# Crystals that contain oxygen: net spin moment per atom and Fermi velocity

The following table gives the net spin moment per atom and Fermi velocity for 10 crystals that contain oxygen. Every entry is the result of a PBEsol calculation performed with FLEUR. I did not relax the structures with the method used for the properties but beforehand, with PBE.

| crystal | structure | net moment per atom (μB) | mean Fermi velocity (×10⁵ m/s) |
|---|---|---|---|
| NdO | rock salt | 1.816 | 0.77 |
| TbO | rock salt | 2.818 | 0.81 |
| BeNiO2 | P3m1 | 0.498 | 1.16 |
| MgCoO2 | R-3m | 0.750 | 1.27 |
| MgCuO2 | R-3m | 0.000 | 1.29 |
| EuO | rock salt | 3.458 | 1.39 |
| TiCrO2 | P-3m1 | 0.993 | 1.84 |
| MnCdO2 | R-3m | 1.240 | 2.39 |
| Mn2TeO | P3m1 | 2.117 | 2.62 |
| FePbO2 | P4/mmm | 0.794 | 3.17 |

No crystal in the table exceeds EuO in net spin moment per atom (3.458 μB), and none falls below MgCuO2 (0.000 μB). The Fermi velocity gives little indication of the net spin moment per atom here. The two do not appear to be related in any clear way.